## Maximum atomic spin moment, mean nearest-neighbour distance and work function of films with (001) faces that contain germanium

Below are calculated values of the maximum atomic spin moment, mean nearest-neighbour distance and work function for 8 films with (001) faces that contain germanium. The method throughout was PBEsol, run in VASP.

| crystal | crystal structure | film | max. spin moment of an atom (μB) | mean nearest-neighbour distance (Å) | work function (eV) |
|---|---|---|---|---|---|
| CrGeTe2(001) | Pnnm | 6.1 Å | 3.72 | 2.783 | 4.51 |
| MgMnGe(001) | P4/nmm | 6.4 Å | 2.25 | 2.571 | 3.56 |
| MgMn2GaGe2(001) | – | 13 Å, Ga at the surface | 2.19 | 2.571 | 4.83 |
| MnAlGe(001) | P4/nmm | 5.8 Å | 2.16 | 2.599 | 4.71 |
| MgMn2AlGe2(001) | – | 13 Å, Al at the surface | 2.11 | 2.564 | 4.68 |
| MgMn2CdGe2(001) | – | 13 Å, Cd at the surface | 2.09 | 2.562 | 4.12 |
| CoRuSiGe(001) | P2_1 | 9.4 Å | 0.87 | 2.339 | 4.70 |
| CrGe(001) | P2_13 | 4.7 Å | 0.00 | 2.262 | 4.54 |

There is a general tendency in the table for a larger mean nearest-neighbour distance to go with a larger maximum atomic spin moment, although it does not hold for every pair. MnAlGe(001) goes against this: its mean nearest-neighbour distance is larger than that of MgMnGe(001) (2.599 Å against 2.571 Å), yet its maximum atomic spin moment is smaller (2.16 μB against 2.25 μB).